**Formation energy and band gap of crystals of space group Aem2**

Below are 12 crystals of space group Aem2. For each one the table gives the formation energy and band gap, as calculated with PBEsol in GPAW.

```
crystal     formation energy (eV/atom)  band gap (eV)
AlIn3AsP3                      −0.2930            0.8
Mg2SiSnN4                      −0.7689            1.5
CaZnSnSe4                      −0.8047            1.1
LaYMgO4                        −3.2308            3.9
AlGaAg2S4                      −0.5792            0.4
ZnBeGeSnP4                     −0.1803            0.4
SrHfBi2Sb2                     −0.3246            0.0
GaAuTeS                        −0.2242            0.0
MgAg2SiTe4                     −0.1560            0.0
CdGeAs2                        −0.0259            0.0
Zn2AlCuTe4                     −0.3395            0.9
GaAgTe2                        −0.2036            0.0
```

A higher formation energy mostly comes with a smaller band gap in this table, though not in every case. Exceptions exist. Take ZnBeGeSnP4: its formation energy, −0.1803 eV/atom, is higher than that of SrHfBi2Sb2, −0.3246 eV/atom. Yet its band gap, 0.4 eV, is larger than that of SrHfBi2Sb2, 0.0 eV. The table spans formation energy values from −3.2308 eV/atom for LaYMgO4 up to −0.0259 eV/atom for CdGeAs2. On average, the formation energy is −1.3852 eV/atom for the 3 crystals that contain magnesium, and −0.3306 eV/atom for the others.

Band gaps calculated with PBEsol tend to fall short of measured band gaps. Not every crystal here is necessarily makeable, and these calculations cannot settle that. Some exist only on paper.